This table covers 9 crystals of three elements. For each, it gives the volume per atom and formation energy. We calculated them with LDA in VASP.

| crystal | volume per atom (Å³) | formation energy (eV/atom) |
|---|---|---|
| AlCu5Hg2 (I4/mmm) | 13.54 | -0.0197 |
| Mn9Fe2Pt (P4/mmm) | 10.42 | -0.0514 |
| Ga4Te3S3 (Immm) | 21.02 | -0.2258 |
| Ga5AsN4 (R3m) | 12.83 | -0.4861 |
| Co4Si3Ge (R3) | 10.68 | -0.6499 |
| ZrPtSi2 (Pmn2_1) | 15.28 | -0.7930 |
| ZrMoN2 (P-6m2) | 10.55 | -1.2908 |
| Y3Sc5N8 (Cmm2) | 12.09 | -2.1804 |
| TaVO5 (I4mm) | 16.69 | -2.6924 |

There is no clear trend between the volume per atom and the formation energy among these crystals. With 10.42 Å³ and 10.55 Å³, Mn9Fe2Pt and ZrMoN2 hardly differ in volume per atom. In formation energy they clearly do, with -0.0514 eV/atom and -1.2908 eV/atom.